Computed mean nearest-neighbour distance and Young's modulus of selected crystals with the cubic perovskite structure

For 12 crystals with the cubic perovskite structure, the mean nearest-neighbour distance and Young's modulus were computed with PBE, using VASP. The results are given in the table.

| crystal | mean nearest-neighbour distance (Å) | Young's modulus (GPa) |
|---|---|---|
| AlSbO3 | 2.0325 | 284.3 |
| AlBiO3 | 2.0506 | 287.7 |
| SrTiO3 | 2.1338 | 268.7 |
| RuPbO3 | 2.1579 | 162.2 |
| BaTiO3 | 2.1773 | 261.8 |
| KZnF3 | 2.2373 | 85.1 |
| SrHfO3 | 2.2407 | 248.9 |
| NaMnF3 | 2.2690 | 58.6 |
| KMnF3 | 2.3005 | 70.6 |
| RbMnF3 | 2.3282 | 73.7 |
| CsMnF3 | 2.3744 | 72.2 |
| CsTlI3 | 3.4055 | 12.1 |

The Young's modulus and the mean nearest-neighbour distance tend to move in opposite directions here: a higher Young's modulus usually comes with a smaller mean nearest-neighbour distance. The trend does not hold for RbMnF3 and NaMnF3. The Young's modulus is 73.7 GPa for RbMnF3 and 58.6 GPa for NaMnF3, while the mean nearest-neighbour distance is 2.3282 Å and 2.2690 Å respectively, so the mean nearest-neighbour distance of RbMnF3 is larger. Looking at the mean nearest-neighbour distance column, the largest value is 3.4055 Å for CsTlI3 and the smallest is 2.0325 Å for AlSbO3.